**Films that contain selenium: calculated electron affinity, band gap and surface energy**

The table below lists the electron affinity, band gap and surface energy of 13 films that contain selenium, calculated with PBEsol in VASP.

| crystal | crystal structure | film | electron affinity (eV) | band gap (eV) | surface energy (J/m²) |
|---|---|---|---|---|---|
| Gd2SeO2(101) | I4/mmm | 7.3 Å | 2.383 | 2.0 | 0.8 |
| LaSeF(11-20) | P6_3/mmc | 4.2 Å | 4.042 | 1.9 | 0.6 |
| SnPb4Te4Se(11-20) | R3m | 6.8 Å | 4.098 | 0.4 | 0.5 |
| ZnBe3Se2S2(11-20) | R3m | 7.2 Å | 3.493 | 2.5 | 0.4 |
| Pb5Te2Se3(100) | C2/m | 19.1 Å | 4.086 | 0.6 | 0.4 |
| ZnCdSeS(11-20) | P3m1 | 6.1 Å | 3.867 | 2.1 | 0.4 |
| Bi2Sb2Te5Se(010) | Cm | 4.3 Å | 3.614 | 1.2 | 0.3 |
| TlAgSe2(11-20) | R3m | 6.5 Å | 5.079 | 0.2 | 0.3 |
| Na4SeS(101) | P4/mmm | 3.8 Å | 1.767 | 2.2 | 0.3 |
| SnPbTeSe(11-20) | R3m | 4.4 Å | 3.604 | 1.1 | 0.3 |
| Tl3AsSe3(11-20) | R3m | 14.7 Å | 3.803 | 0.8 | 0.3 |
| Be3CdSeS3(11-20) | R3m | 3.6 Å | 3.232 | 3.3 | 0.2 |
| Li2Ga2Se3S(010) | Cm | 7.9 Å | 4.277 | 1.4 | 0.2 |

Crystals with a larger electron affinity mostly have a smaller band gap, though not in every case. Against the tendency, LaSeF(11-20) shows a larger electron affinity than SnPbTeSe(11-20) (4.042 eV vs. 3.604 eV), while its band gap is larger (1.9 eV vs. 1.1 eV).

Li2Ga2Se3S(010) and Tl3AsSe3(11-20) form a further exception. Li2Ga2Se3S(010) has the larger electron affinity (4.277 eV against 3.803 eV), yet its band gap (1.4 eV) is larger than that of Tl3AsSe3(11-20) (0.8 eV). Mean band gap: 2.3 eV for the 5 crystals that contain sulfur, 1.0 eV for all others.